# Point defects in crystals that contain nitrogen: computed change in volume per atom, substitution energy and distance to the site's neighbours

The table below covers 11 point defects in crystals that contain nitrogen. Its columns give the change in volume per atom, substitution energy and distance to the site's neighbours. None of these values was measured. They come from PET-OMat-S calculations in UPET 0.3.1.

```
crystal  crystal structure                                                              defect  change in volume (%)  substitution energy (eV)  mean distance to neighbours (Å)
Ti2AlN            P6_3/mmc                                          Si-doped, cell of 32 atoms                 -0.92                    -0.124                             2.89
BN                  Cmc2_1  C-doped, +1% biaxial strain in the (11-20) plane, cell of 32 atoms                  0.49                     4.086                             1.58
HfTiN2              P4/mmm   Cl-doped, +2% biaxial strain in the (001) plane, cell of 32 atoms                  1.24                     4.953                             2.44
ZrHfN2              P4/mmm                                           B-doped, cell of 32 atoms                  1.27                     2.224                             2.29
PtN2                  Pa-3                                          Au-doped, cell of 24 atoms                  1.70                     2.321                             2.17
GaAl3N4               P3m1                                          In-doped, cell of 32 atoms                  2.20                     1.838                             2.10
Al2GaN3               P3m1                                          Sn-doped, cell of 24 atoms                  2.32                     2.528                             2.06
TaNO                P2_1/c                                          As-doped, cell of 48 atoms                  3.04                     5.848                             2.45
Ge3N4                I-43d                                          In-doped, cell of 28 atoms                  3.35                     1.708                             2.10
Ga2PN                 P3m1                                           S-doped, cell of 36 atoms                  3.48                    -1.176                             2.47
Ge2SiN4             P2_1/m                                          Bi-doped, cell of 28 atoms                  4.53                     5.027                             2.12
```

In this table, the change in volume per atom and the distance to the site's neighbours show no clear relation. The change in volume per atom spans a range from -0.92 % for Si-doped Ti2AlN to 4.53 % for Bi-doped Ge2SiN4.